Calculated gap between filled and empty levels and maximum atomic spin moment of point defects in crystals that contain zirconium

The calculations covered 11 point defects in crystals that contain zirconium. They were done in GPAW 26.7.0 with r2SCAN. The table records the gap between filled and empty levels and maximum atomic spin moment for each.

```
crystal	crystal structure	defect	gap between filled and empty levels (eV)	max. spin moment of an atom (μB)
ZrGeO4	I4_1/a	Sc-doped, cell of 24 atoms	0.00	0.062
ZrSe2	Pca2_1	Cl-doped, cell of 24 atoms	0.00	0.142
Zr3HfO8	P-42m	16.7% Y	0.00	0.051
Zr3Sn3N8	R-3m	Zr vacancy (6-fold site), cell of 27 atoms	0.00	0.212
ZrTi2Pb3O9	Pmm2	Zr-on-Pb antisite (site 1 of 2), cell of 30 atoms	0.07	0.381
ZrO2	P4_2/nmc	Ta-doped, cell of 24 atoms	0.09	0.701
ZrHfO4	I4_1/a	Zr vacancy, cell of 23 atoms	0.74	0.486
Zr2HfTiO8	Cmmm	P-doped, cell of 24 atoms	0.85	0.282
Zr3SiO8	P-43m	Zr vacancy, cell of 47 atoms	0.95	0.478
Zr3GeO8	I-42m	Zr vacancy (4-fold site), cell of 23 atoms	0.96	0.501
Mg2Zr3O8	P6_3mc	Mg-on-Zr antisite, cell of 26 atoms	1.20	0.485
```

Maximum atomic spin moment and gap between filled and empty levels tended to rise together. A larger maximum atomic spin moment usually came with a larger gap between filled and empty levels. Ta-doped ZrO2 went against this. Its maximum atomic spin moment was larger than that of the Zr vacancy in Zr3SiO8 (0.701 μB against 0.478 μB). Yet its gap between filled and empty levels was smaller: 0.09 eV against 0.95 eV.